## Crystals that contain lead: maximum zone-centre phonon frequency without LO shift and density

For 19 crystals that contain lead, maximum zone-centre phonon frequency without LO shift and density were calculated with MACE-MPA-0+D3(BJ) in MACE 0.3.16 and are tabulated below.

\begin{tabular}{lrrr}
\hline
crystal & structure & max. phonon at Γ, no LO shift (cm⁻¹) & density (g/cm³) \\
\hline
MgPbO2 & P4mm & 556 & 6.44 \\
ZrHfPb2O6 & P4mm & 748 & 8.86 \\
MgZnPbS3 & Imm2 & 279 & 5.48 \\
ZnCdPbO4 & Pmma & 563 & 7.72 \\
HfTiPb2O6 & Fm-3m & 810 & 9.27 \\
GePbP2 & R3m & 386 & 5.44 \\
Sr2HfPbO6 & P4/m & 697 & 7.61 \\
ScTaPb2O6 & P4/mmm & 754 & 8.99 \\
Mg3Zn2Pb3S8 & C2/m & 330 & 5.47 \\
SiPbCl6 & P312 & 352 & 3.04 \\
Y2SnPbO6 & R32 & 616 & 6.45 \\
Si3Ge6SnPb2 & P31m & 318 & 5.76 \\
Sr2HfPbO6 & Fm-3m & 794 & 7.46 \\
Cs2BaPbI6 & P4/mmm & 150 & 4.14 \\
ScPb2BiO6 & Pmm2 & 616 & 8.53 \\
Ba2TiPbO6 & Amm2 & 672 & 7.00 \\
BaAl2PbO6 & I-42m & 626 & 7.18 \\
LaNbPb2O6 & Amm2 & 782 & 6.93 \\
Ti2SnPb3O9 & P4/mmm & 765 & 8.49 \\
\hline
\end{tabular}

Among these crystals, HfTiPb2O6 shows the highest density and SiPbCl6 the lowest, with 9.27 g/cm³ and 3.04 g/cm³. A higher maximum zone-centre phonon frequency without LO shift tends to go with a higher density. Counter to this, the density of LaNbPb2O6 (6.93 g/cm³) is lower than that of ScPb2BiO6 (8.53 g/cm³), although LaNbPb2O6 has the higher maximum zone-centre phonon frequency without LO shift (782 cm⁻¹ against 616 cm⁻¹). The 13 crystals that contain oxygen have a mean density of 7.76 g/cm³, against 4.89 g/cm³ for the rest. These calculations leave open whether all crystals can be made, and some are known only on paper.